The table below has 14 crystals of space group Fm-3m that contain oxygen in it. The columns are longitudinal speed of sound and lattice parameter a. None of it is measured. It all comes from PET-OMAD-S runs in UPET 0.3.1. One thing to keep in mind. These calculations do not tell us whether every one of these crystals can be made. Some exist only on paper.

```
crystal    longitudinal speed of sound (km/s)  a (Å)
Sr6SnPbO2                                4.13  10.21
Sr6SnO8                                  5.61  10.07
Sr6TiO8                                  6.20   9.95
Ba2ZrTiO6                                6.83   8.15
Ba2HfTiO6                                6.40   8.12
Rb2TaNbO6                                7.08   8.05
K2TaNbO6                                 7.60   7.97
Ba2NbAlO6                                6.71   7.95
Rb2NbVO6                                 7.68   7.86
RbW2O6                                   7.17   7.77
K2TaVO6                                  7.75   7.76
LiW2O6                                   7.42   7.67
CuW2O6                                   6.79   7.66
WMoO6                                    8.20   7.60
```

Now compare the lattice parameter a with the longitudinal speed of sound. A larger lattice parameter a mostly comes with a lower longitudinal speed of sound. The trend isn't perfect. Compare K2TaNbO6 with CuW2O6. Lattice parameter a: 7.97 Å and 7.66 Å. Longitudinal speed of sound: 7.60 km/s and 6.79 km/s. So K2TaNbO6 has the larger lattice parameter a, but its longitudinal speed of sound is higher. For the longitudinal speed of sound, the two ends are WMoO6 at 8.20 km/s and Sr6SnPbO2 at 4.13 km/s. There are 3 crystals here that contain strontium. On average their longitudinal speed of sound is 5.31 km/s, against 7.24 km/s for the remaining ones.